# Computed bulk modulus, net spin moment per atom and shear modulus for crystals of three elements

So we have 6 crystals of three elements. For each, the table shows the bulk modulus, net spin moment per atom and shear modulus, calculated with HSE06. The code was the unnamed code.

```
crystal  structure  bulk modulus (GPa)  net moment per atom (μB)  shear modulus (GPa)
CoPtBr6        R-3                  32                       0.4                18.09
SrMnF6       Fm-3m                  52                       0.4                20.14
MnZnF6       Fm-3m                  92                       0.4                35.72
TiAlAg2     P4/mmm                 105                       0.3                42.27
InMoO4        Cmmm                 213                       0.2                91.73
CoPtH6         R-3                  49                       0.1                30.76
```

Now compare the bulk modulus with the shear modulus. A higher bulk modulus mostly comes with a higher shear modulus. The trend isn't perfect. Compare SrMnF6 with CoPtH6. Bulk modulus: 52 GPa and 49 GPa. Shear modulus: 20.14 GPa and 30.76 GPa. So SrMnF6 has the higher bulk modulus, but its shear modulus is lower. For the bulk modulus, the two ends are InMoO4 at 213 GPa and CoPtBr6 at 32 GPa.